## Computed net spin moment per atom, volume per atom and density across crystals that contain arsenic

Calculations with Quantum ESPRESSO 7.5 at the PBEsol level have now been completed for 6 crystals that contain arsenic, and the table gives their net spin moment per atom, volume per atom and density.

```
crystal           net moment per atom (μB)  volume per atom (Å³)  density (g/cm³)
Na2Mn2AsP (P4mm)                     0.507                  16.8              4.3
Cr6As5P (R32)                        1.080                  15.0              6.6
SrMn2As2 (P-3m1)                     0.977                  19.7              5.9
Mn3NiAs (P4/mmm)                     2.158                  16.9              5.9
MnFeAs (P4/nmm)                      0.000                  12.9              8.0
CrRuAs2 (Pmc2_1)                     0.598                  14.9              8.4
```

Looking across the table, density tends to fall as volume per atom rises, although the trend is not strict. The trend does not hold for SrMn2As2 and Na2Mn2AsP. Although SrMn2As2 has the larger volume per atom (19.7 Å³ against 16.8 Å³), its density is higher: 5.9 g/cm³ against 4.3 g/cm³. The higher density of SrMn2As2 compared with Na2Mn2AsP comes from the mean atomic mass, 69.5 u against 43.6 u. That outweighs the larger volume per atom of SrMn2As2, since density is mean atomic mass divided by volume per atom.